Calculated defect formation energy and gap between filled and empty levels are given for 17 selenium vacancies, using PBE+D3(BJ) as implemented in VASP 6.6.1.

```
crystal       crystal structure                                                                                defect  defect formation energy (eV)  gap between filled and empty levels (eV)
Al8Se5S3                   P3m1                                            Se vacancy (site 5 of 5), cell of 47 atoms                         3.002                                      1.03
GaSe                        R3m  Se vacancy (site 1 of 2), −1.5% biaxial strain in the (0001) plane, cell of 27 atoms                         2.503                                      0.67
GaIn3Se2S2                 P3m1                                            Se vacancy (site 2 of 2), cell of 31 atoms                         1.960                                      0.53
Ga7InSe7S                  P3m1                                            Se vacancy (site 1 of 7), cell of 47 atoms                         2.873                                      0.43
GaIn3Se4                   P3m1                                            Se vacancy (site 1 of 4), cell of 31 atoms                         2.175                                      0.41
WMo3Se4S4                    Cm                                            Se vacancy (site 2 of 4), cell of 23 atoms                         3.106                                      0.37
HfSn2Se2S4                 P3m1                                           Se vacancy (next to 3 Sn), cell of 35 atoms                         1.390                                      0.33
BiSbTe2Se                    P1                                  Se vacancy (next to 2 Bi and 1 Sb), cell of 29 atoms                         1.625                                      0.32
ScSb3Te2Se4                 R3m                                  Se vacancy (next to 3 Sb and 3 Sc), cell of 29 atoms                         2.591                                      0.27
Mo2SeS3                   P-3m1                                                          Se vacancy, cell of 35 atoms                         2.647                                      0.20
WMo3Se3S5                    Cm                                            Se vacancy (site 2 of 3), cell of 23 atoms                         2.848                                      0.19
BiSb3Te3Se3                  Cm                                  Se vacancy (next to 2 Bi and 4 Sb), cell of 29 atoms                         2.028                                      0.19
Ga8TeSe7                   P3m1                                            Se vacancy (site 1 of 7), cell of 47 atoms                         2.969                                      0.11
Bi4Se3                     R-3m  Se vacancy (3-fold site), +0.8% biaxial strain in the (0001) plane, cell of 27 atoms                         1.394                                      0.07
HfSeS                      P3m1                                            Se vacancy (site 1 of 4), cell of 35 atoms                         3.511                                      0.00
Ga2In2TeSe3                P3m1    Se vacancy (site 2 of 3), −3% biaxial strain in the (0001) plane, cell of 31 atoms                         1.865                                      0.00
WMo3Te2Se3S3                 Pm                                            Se vacancy (site 3 of 3), cell of 23 atoms                         3.195                                      0.00
```

- With a defect formation energy of 3.002 eV, the Se vacancy in Al8Se5S3 is close to the Se vacancy in Ga8TeSe7 (2.969 eV). Their gaps between filled and empty levels, however, are 1.03 eV and 0.11 eV.
- Across these crystals, gap between filled and empty levels does not follow defect formation energy in any evident way.
- A mean gap between filled and empty levels of 0.15 eV is found for the 6 crystals that contain tellurium. The remaining crystals average 0.38 eV.

Defect energies are for neutral defects, with atoms exchanged with the pure elements.